# Calculated lattice parameter b and longitudinal speed of sound of crystals of space group F222

Take 8 crystals of space group F222. Their lattice parameter b and longitudinal speed of sound, as listed below, were obtained from MACE-MPA-0 calculations in MACE 0.3.16.

| crystal | b (Å) | longitudinal speed of sound (km/s) |
|---|---|---|
| TiWSi4 | 8.167 | 7.644 |
| HfTiSi4 | 8.414 | 6.728 |
| ZrWSi4 | 8.333 | 6.659 |
| TiTaSi2Ge2 | 8.444 | 6.464 |
| TiNbGe4 | 8.649 | 6.326 |
| HfWSi4 | 8.324 | 6.140 |
| Na4SeSO8 | 10.205 | 4.832 |
| Si3GeSn2 | 7.212 | 4.191 |

Now compare the lattice parameter b with the longitudinal speed of sound. In this table there is no clear relation between them. In the series TiWSi4 7.644 km/s, ZrWSi4 6.659 km/s, HfWSi4 6.140 km/s, one element is swapped for the next one down its group. Each swap lowers the longitudinal speed of sound.

TiWSi4 has the highest longitudinal speed of sound here, 7.644 km/s. Si3GeSn2 has the lowest, 4.191 km/s. Group the crystals. The 4 that contain titanium have a mean longitudinal speed of sound of 6.790 km/s. The remaining ones have a mean of 5.455 km/s.